The values in the table below are the bulk modulus, density and volume per atom of 9 crystals that contain selenium, calculated with PET-OMat-S+D3(BJ) using UPET 0.3.1.

| crystal | bulk modulus (GPa) | density (g/cm³) | volume per atom (Å³) |
|---|---|---|---|
| Al4SeC2S (I-4) | 112 | 3.2 | 15.687 |
| Ga8Te2SeS5 (P3m1) | 31 | 4.6 | 23.802 |
| Ga2In2Se3S (Cm) | 29 | 5.1 | 26.084 |
| In8Se5S3 (Cm) | 28 | 5.2 | 28.318 |
| In8Te2Se3S3 (Cm) | 26 | 5.3 | 29.764 |
| Ga3Te2Se (Cm) | 23 | 5.3 | 28.237 |
| ZnCdSe2 (P3m1) | 55 | 5.4 | 25.599 |
| ZrHf2SeS5 (Cm) | 40 | 5.7 | 22.122 |
| ScSb3Te3Se3 (R3m) | 39 | 6.1 | 28.195 |

The bulk modulus and the volume per atom broadly run against each other here, so that a higher bulk modulus usually comes with a smaller volume per atom. Not every pair fits, though. In8Se5S3 has a bulk modulus of 28 GPa and Ga3Te2Se one of 23 GPa, so In8Se5S3 is the one with the higher bulk modulus, and still its volume per atom of 28.318 Å³ is larger than the 28.237 Å³ of Ga3Te2Se. No crystal in the table has a bulk modulus above that of Al4SeC2S, which is 112 GPa, or below that of Ga3Te2Se, which is 23 GPa.